Crystals of space group Cc: density and volume per atom

The density and volume per atom given here for 14 crystals of space group Cc came from PBE calculations run in VASP. The column of mean atomic mass was derived from the chemical formula alone and was not calculated. With PBE, volumes usually came out slightly above measured values, and densities slightly below.

| crystal | mean atomic mass (u) | density (g/cm³) | volume per atom (Å³) |
|---|---|---|---|
| Be2P | 16.33 | 2.3 | 11.59 |
| Ga2BAs3 | 62.50 | 5.2 | 19.96 |
| ZnBe2Se3 | 53.39 | 4.6 | 19.38 |
| TaAlP2SO12 | 29.05 | 3.5 | 13.72 |
| AlBO2 | 17.45 | 2.7 | 10.58 |
| MgS | 28.18 | 2.0 | 23.06 |
| LiF | 12.97 | 2.8 | 7.69 |
| Mg2NiSe3 | 57.37 | 4.9 | 19.31 |
| ZnBe2O3 | 21.90 | 4.3 | 8.51 |
| BeCd2Te3 | 102.77 | 5.5 | 30.96 |
| Al2H | 18.32 | 2.4 | 12.75 |
| AlIn2As3 | 80.23 | 4.9 | 27.32 |
| GaAlN2 | 31.18 | 4.6 | 11.18 |
| Ge3P4 | 48.83 | 3.9 | 20.98 |

A higher mean atomic mass tended to go with a higher density in this table. MgS and LiF did not fit this. The mean atomic mass of MgS was higher (28.18 u against 12.97 u), but its density, 2.0 g/cm³, was lower than the 2.8 g/cm³ of LiF. Compared with LiF, MgS has heavier atoms yet a lower density. Each atom of MgS occupies 23.06 Å³ on average, against 7.69 Å³ in LiF, and this difference accounts for the result. The highest density in the table belonged to BeCd2Te3 (5.5 g/cm³), the lowest to MgS (2.0 g/cm³).